Calculations with MACE-MPA-0 in MACE 0.3.16 provide the outward shift of the neighbours, maximum shift of a host atom and defect formation energy of the 17 point defects in crystals that contain tin compiled below.

```
crystal      crystal structure                                                                          defect  mean outward shift of neighbours (Å)  max. shift of a host atom (Å)  defect formation energy (eV)
Si3GeSnC3                 P3m1                                             Si-on-Sn antisite, cell of 32 atoms                                -0.217                          0.273                          -1.9
Si3Ge4Sn                  P3m1                                      Ge vacancy (site 4 of 4), cell of 31 atoms                                -0.204                          0.493                           2.6
Ge3SnTe3Se                  Pm                               Se-on-Te antisite (site 1 of 3), cell of 32 atoms                                -0.099                          0.150                          -0.1
GeSnSb4Te8                 P-1                               Ge-on-Sb antisite (site 2 of 2), cell of 28 atoms                                -0.085                          0.163                           0.0
CdSnAsP                    R3m                                                     P vacancy, cell of 27 atoms                                -0.036                          0.451                           0.4
SnTe                      R-3m  Te-on-Sn antisite, +0.75% biaxial strain in the (0001) plane, cell of 32 atoms                                -0.018                          0.022                           0.5
LiAg2Sn                Heusler                                             Li-on-Ag antisite, cell of 32 atoms                                 0.007                          0.033                          -0.5
Zr2SnC                P6_3/mmc                                                     C vacancy, cell of 31 atoms                                 0.044                          0.047                           3.0
SiSn3O8                   C2/m                                      Sn vacancy (site 1 of 2), cell of 35 atoms                                 0.051                          0.248                          10.0
SiGeSn2C4                P-4m2                                             Ge-on-Si antisite, cell of 32 atoms                                 0.074                          0.076                           1.2
Si4GeSnN8                   Pm                               Ge-on-Si antisite (site 1 of 4), cell of 28 atoms                                 0.082                          0.092                           2.2
Ba2ZrSnO6                Fm-3m                                                    Ba vacancy, cell of 39 atoms                                 0.107                          0.108                           7.5
Cu3Au4PdSn4               C2/m                               Sn-on-Cu antisite (site 1 of 3), cell of 36 atoms                                 0.114                          0.165                           0.5
Si9Sn                      R3m                               Sn-on-Si antisite (site 1 of 9), cell of 30 atoms                                 0.175                          0.209                          -0.2
Si3Sn                    P-4m2                              Sn-on-Si antisite (next to 4 Si), cell of 32 atoms                                 0.183                          0.183                          -0.3
HfSi2SnO8                 Cmm2                                       O vacancy (site 3 of 4), cell of 23 atoms                                 0.265                          0.663                           4.9
SnO                          –                                             Sn vacancy, sheet, cell of 35 atoms                                 0.298                          0.302                          -0.8
```

The defect formation energy shows no systematic dependence on the outward shift of the neighbours among these crystals. For the 4 crystals that contain oxygen, the defect formation energy averages 5.4 eV. The other crystals average 0.6 eV. All defects are taken as neutral. Their energies are given for atoms exchanged with the pure elements.